Crystals of three elements: elastic constant C11, Young's modulus and longitudinal speed of sound

This table gives elastic constant C11, Young's modulus and longitudinal speed of sound for 11 crystals of three elements, all values calculated with MACE-MPA-0 in MACE.

| crystal | C11 (GPa) | Young's modulus (GPa) | longitudinal speed of sound (km/s) |
|---|---|---|---|
| Si5Ge3Sn2 (R3m) | 113 | 83 | 5.2 |
| GaAl3As4 (P3m1) | 128 | 88 | 5.6 |
| Li6CdO4 (P4_2/nmc) | 133 | 107 | 6.5 |
| InNi2Ag (P4/mmm) | 182 | 114 | 4.3 |
| Fe6Ge2C (P-62m) | 244 | 181 | 5.6 |
| Fe2PdRh (P4/mmm) | 275 | 175 | 5.1 |
| Ni4WMo3 (P-6m2) | 336 | 123 | 5.5 |
| HfTa2N3 (P-6) | 375 | 250 | 5.3 |
| TiAlRu2 (Heusler) | 393 | 267 | 6.5 |
| AlW4C3 (P6_3/mmc) | 402 | 281 | 5.4 |
| Hf3VN4 (Pm-3m) | 474 | 341 | 6.1 |

A higher Young's modulus tends to go with a higher elastic constant C11. Although the Young's modulus of Fe6Ge2C is higher than that of Ni4WMo3 (181 GPa against 123 GPa), its elastic constant C11 is lower (244 GPa against 336 GPa).